For 13 films with (100) faces I computed density of states near the Fermi level and work function at the PBE level in VASP. The table gives the values. For the structures, I used those obtained earlier by relaxation with LDA.

| crystal | crystal structure | film | DOS within 0.2 eV of the Fermi level (states/eV per atom) | work function (eV) |
|---|---|---|---|---|
| SrScSi2(100) | – | 9 Å, Sc at the surface | 1.1 | 3.93 |
| TaAl2Ni(100) | I-4m2 | 7.5 Å | 0.8 | 4.10 |
| SrCaSi2(100) | – | 9 Å, Ca at the surface | 0.8 | 3.47 |
| YIr2Si2(100) | I4/mmm | 10.0 Å | 0.5 | 4.38 |
| Al6CuIrMo(100) | I4mm | 8.0 Å | 0.5 | 4.35 |
| NbAs2(100) | C2/m | 8.1 Å | 0.5 | 4.54 |
| HfSi(100) | Pnma | 13.6 Å | 0.5 | 2.74 |
| V5Se2O8(100) | – | 11 Å, Se at the surface | 0.4 | 4.89 |
| ZrHfAs4(100) | Pmn2_1 | 5.5 Å | 0.4 | 4.49 |
| NiGe(100) | Pnma | 10.5 Å | 0.4 | 4.59 |
| Ag2PdSn(100) | Pmmn | 7.0 Å | 0.4 | 4.51 |
| Ni2SiGe(100) | P2_1 | 18.2 Å | 0.4 | 4.54 |
| WO2(100) | rutile | 12.3 Å | 0.3 | 5.91 |

- The largest work function in the table belongs to WO2(100) (5.91 eV), the smallest to HfSi(100) (2.74 eV).
- On the whole, a larger work function goes with a lower density of states near the Fermi level in this table.
- This does not hold for TaAl2Ni(100) and HfSi(100). Although TaAl2Ni(100) has the larger work function (4.10 eV against 2.74 eV), its density of states near the Fermi level of 0.8 states/eV per atom is higher than that of HfSi(100), 0.5 states/eV per atom.
- Averaged over the 5 crystals that contain silicon, the work function is 3.81 eV, against 4.67 eV for the remaining ones.